Calculated here with PBE in VASP: volume per atom and density of 17 crystals of space group R-3m that contain tellurium, one row per crystal. Mean atomic mass comes from the chemical formula, not from the calculations.

| crystal | volume per atom (Å³) | mean atomic mass (u) | density (g/cm³) |
|---|---|---|---|
| Sr2TeSe | 34.5 | 95.45 | 4.6 |
| B2Te3 | 21.5 | 80.88 | 6.2 |
| PbTe2 | 34.0 | 154.13 | 7.5 |
| Sr2Be2Te3 | 35.0 | 82.29 | 3.9 |
| Cs4ErTe | 71.9 | 137.75 | 3.2 |
| K3NaTe2 | 67.9 | 65.91 | 1.6 |
| LaCuTe2 | 29.3 | 114.41 | 6.5 |
| TiTe | 27.5 | 87.73 | 5.3 |
| BiTe3 | 33.6 | 147.94 | 7.3 |
| Sb2Te4O | 27.3 | 109.99 | 6.7 |
| Nb2Te | 20.8 | 104.47 | 8.3 |
| Mg7Te | 23.5 | 37.22 | 2.6 |
| Si2BiTe5 | 38.8 | 112.89 | 4.8 |
| WTe4 | 35.6 | 138.85 | 6.5 |
| Al3Te2 | 24.5 | 67.23 | 4.6 |
| PtTe | 23.8 | 161.34 | 11.3 |
| InTe4 | 31.9 | 125.04 | 6.5 |

Of all entries, PtTe comes out with the highest density (11.3 g/cm³) and K3NaTe2 with the lowest density (1.6 g/cm³). Crystals with a higher mean atomic mass tend to have a higher density as well, though not in every case. Not every pair follows the tendency. The mean atomic mass of Cs4ErTe is higher than that of B2Te3 (137.75 u versus 80.88 u), while its density of 3.2 g/cm³ is lower than the 6.2 g/cm³ of B2Te3. Volume per atom explains it. At 71.9 Å³ for Cs4ErTe against 21.5 Å³ for B2Te3, the extra room outweighs the heavier atoms of Cs4ErTe, leaving it less dense.